The table below lists the substitution energy and gap between filled and empty levels of 6 carbon-doped crystals. I calculated all values with rVV10 in the unnamed plane-wave code.

| crystal | crystal structure | defect | substitution energy (eV) | gap between filled and empty levels (eV) |
|---|---|---|---|---|
| AlB6N7 | R3 | C-doped, cell of 56 atoms | 4.1 | 1.09 |
| SiS2 | CdI2 type | C-doped, cell of 72 atoms | 4.1 | 0.70 |
| BN | R3m | C-doped, cell of 64 atoms | 4.0 | 0.62 |
| GeSe | Pnma | C-doped, cell of 32 atoms | 3.8 | 0.64 |
| TiPBr | P3m1 | C-doped, cell of 27 atoms | 2.3 | 0.00 |
| AgNO2 | Imm2 | C-doped, cell of 32 atoms | −1.3 | 0.05 |

I see a tendency for substitution energy and gap between filled and empty levels to go up together, with some exceptions. Not every pair fits. The gap between filled and empty levels of C-doped BN is smaller than that of C-doped GeSe (0.62 eV against 0.64 eV), although the substitution energy of C-doped BN is higher (4.0 eV against 3.8 eV). All defects here are neutral. Their energies refer to atoms exchanged with the pure elements.